Comparing minimum direct gap, effective electron mass and effective hole mass across crystals that contain oxygen

Here we look at 11 crystals that contain oxygen. Their minimum direct gap, effective electron mass and effective hole mass were calculated with rev-vdW-DF2, using Quantum ESPRESSO 7.5, and are given in the table. The mean atomic mass in the table is not a calculated result, since it follows directly from the formula.

| crystal | minimum direct gap (eV) | electron mass (mₑ) | hole mass (mₑ) | mean atomic mass (u) |
|---|---|---|---|---|
| PdO2 (CdI2 type) | 1.3 | 0.7 | 3.03 | 46 |
| SnPbO2 (P4/nmm) | 1.7 | 0.3 | 1.80 | 89 |
| GePbO2 (Pc) | 2.4 | 0.6 | 1.55 | 78 |
| MgGe2O3 (P4mm) | 1.6 | 0.5 | 1.38 | 36 |
| ZnSn3O4 (C2/m) | 1.0 | 0.6 | 1.20 | 61 |
| LiSbO2 (P4mm) | 1.8 | 0.9 | 0.99 | 40 |
| CdSnO2 (P4/nmm) | 1.3 | 0.6 | 0.78 | 66 |
| MgCdO2 (P4/nmm) | 1.4 | 0.2 | 0.74 | 42 |
| TaSn2SbO6 (Amm2) | 1.3 | 0.4 | 0.66 | 64 |
| GeSiO3 (R-3) | 3.7 | 1.0 | 0.60 | 30 |
| Hg2MoO4 (C2/c) | 1.7 | 0.6 | 0.55 | 80 |

Comparing the effective hole mass with the minimum direct gap does not show a clear pattern for these crystals. Looking at the effective hole mass, the two ends are PdO2 (3.03 mₑ) and Hg2MoO4 (0.55 mₑ).